### Crystals of three elements: minimum direct gaps

For this exercise we computed the minimum direct gaps of 17 crystals of three elements with G0W0@PBE, using VASP, and collected the results in the following table. The crystal structures used here had been relaxed beforehand with PBEsol. Only the mean atomic mass stands apart here, as it is obtained from the formula and not from the calculations.

```
crystal                    mean atomic mass (u)  minimum direct gap (eV)
CsSbF6 (R-3)                                 46                      9.6
ZrGeO4 (P4/nbm)                              38                      5.3
Al5GaN6 (P3m1)                               24                      5.0
ScAl5N6 (P3m1)                               22                      4.5
HfTi3O8 (P-42m)                              38                      4.1
MgSnO3 (cubic perovskite)                    38                      3.4
ZrMoO5 (Pm)                                  38                      2.4
Ba2PCl (R-3m)                                85                      2.0
Al3SbP2 (I-4m2)                              44                      2.0
MgPbO3 (R3c)                                 56                      1.8
Al4SbAs3 (Cm)                                57                      1.8
Ga3AlAs4 (P-4m2)                             67                      1.5
BaTiSe3 (P3m1)                               84                      1.4
LaAlSe3 (I-4m2)                              81                      1.2
SrMg2Bi2 (P-3m1)                            111                      1.1
KMgAs (P6_3mc)                               46                      1.0
Si3Ge4Sn (P-43m)                             62                      0.7
```

Of all the crystals here, CsSbF6 has the largest minimum direct gap (9.6 eV), while Si3Ge4Sn has the smallest (0.7 eV). As a rule, though not without exceptions, the crystals whose minimum direct gap is larger are those whose mean atomic mass is lower. Contrary to this tendency, Ba2PCl has a larger minimum direct gap than KMgAs (2.0 eV against 1.0 eV), while its mean atomic mass is higher (85 u against 46 u). Compare also CsSbF6 with HfTi3O8. Although CsSbF6 has the larger minimum direct gap, 9.6 eV as opposed to 4.1 eV, the mean atomic mass of CsSbF6 is higher: 46 u against 38 u for HfTi3O8.